# Crystals of space group Pmmm: lattice parameter a, formation energy and lattice parameter b

Here we collect calculated lattice parameter a, formation energy and lattice parameter b for 10 crystals of space group Pmmm. The calculations used revPBE and were run in SIESTA.

```
crystal     a (Å)  formation energy (eV/atom)  b (Å)
BaSrZrTiO6  4.140                     −3.1687  5.806
YAl2InN4    3.227                     −0.6653  4.590
TiAlCoPt    3.337                     −0.6709  4.110
Y3InN4      3.471                     −1.3018  4.911
TiAlCoNi    2.920                     −0.4929  4.142
SrNiSO      3.973                     −1.1749  4.124
TiAlCoCu    3.020                     −0.2947  4.107
KNaTaNbO6   4.022                     −2.4963  5.690
Na3InO2     3.516                     −0.9430  4.545
SrCuSO      3.917                     −1.1813  4.358
```

The formation energy and the lattice parameter a tend to move in opposite directions here: a higher formation energy usually comes with a smaller lattice parameter a. SrNiSO and Y3InN4 go against this trend. SrNiSO has the higher formation energy of the two (−1.1749 eV/atom against −1.3018 eV/atom), yet its lattice parameter a (3.973 Å) is larger than that of Y3InN4 (3.471 Å). Looking at the lattice parameter a column, the largest value is 4.140 Å for BaSrZrTiO6 and the smallest is 2.920 Å for TiAlCoNi.